# Mean nearest-neighbour distance and surface energy of films with (001) faces that contain sulfur

The table below lists the mean nearest-neighbour distance and surface energy of 12 films with (001) faces that contain sulfur, all calculated with PET-OMat-S in UPET.

| crystal | crystal structure | film | mean nearest-neighbour distance (Å) | surface energy (J/m²) |
|---|---|---|---|---|
| BiS2(001) | C2/m | 4.4 Å | 2.403 | 0.1 |
| NiS(001) | rock salt | 18.6 Å | 2.232 | 0.2 |
| BaNiS2(001) | P4/nmm | 8.8 Å | 2.528 | 0.2 |
| V4GaS8(001) | F-43m | 9.6 Å | 2.286 | 0.3 |
| CsGaS2(001) | C2/c | 8.3 Å | 2.566 | 0.3 |
| MgS(001) | rock salt | 12.9 Å | 2.573 | 0.4 |
| Ni2AsPS2(001) | P2_1 | 16.9 Å | 2.247 | 0.4 |
| ReTeS(001) | F-43m | 5.0 Å | 2.476 | 0.6 |
| CuAsS(001) | Pnma | 5.4 Å | 2.176 | 0.9 |
| VS(001) | Pnma | 11.4 Å | 2.309 | 0.9 |
| FeAsS(001) | P2_1/c | 10.5 Å | 2.215 | 1.0 |
| Ru2Sb2TeS(001) | P2_1 | 6.0 Å | 2.426 | 1.3 |

If the crystals are sorted by mean nearest-neighbour distance, their surface energy shows no clear pattern. Of the crystals listed, Ru2Sb2TeS(001) has the highest surface energy, 1.3 J/m², and BiS2(001) the lowest, 0.1 J/m².